Using GPAW with r2SCAN, I obtained the formation energy and band gap of 15 crystals of space group C2/m that contain oxygen, listed in the table below. The column with the mean atomic mass is determined by the formula of each crystal rather than by the calculations.

| crystal | mean atomic mass (u) | formation energy (eV/atom) | band gap (eV) |
|---|---|---|---|
| Sn2SO5 | 43.7 | -1.3854 | 2.7 |
| W2SiGeO8 | 49.7 | -2.0908 | 0.0 |
| ZnCd2O3 | 56.4 | -1.0500 | 0.0 |
| ZrHf2TiO2 | 88.0 | -1.8666 | 0.0 |
| Al2O3 | 20.4 | -3.2519 | 5.6 |
| Mg2Ge3O8 | 30.3 | -2.1957 | 4.1 |
| V2CdO6 | 34.5 | -2.2719 | 2.9 |
| Ca2AuO3 | 54.2 | -2.1051 | 0.0 |
| HfSnPb2O6 | 80.8 | -2.1771 | 2.8 |
| TiRu3O8 | 39.9 | -1.6488 | 0.0 |
| Hf2N2O | 80.2 | -2.3975 | 2.4 |
| LuScTi2O7 | 38.9 | -3.5664 | 4.2 |
| HfTi3O8 | 37.5 | -3.3907 | 2.3 |
| HfNb3O8 | 48.8 | -2.9574 | 0.0 |
| Sr2SO5 | 35.9 | -2.4591 | 3.5 |

The mean atomic mass and the band gap mostly move in opposite directions in this table: a higher mean atomic mass usually goes with a smaller band gap. The tendency does not hold for HfSnPb2O6 and TiRu3O8. The mean atomic mass of HfSnPb2O6 is higher (80.8 u, against 39.9 u for TiRu3O8). Its band gap is larger (2.8 eV, against 0.0 eV).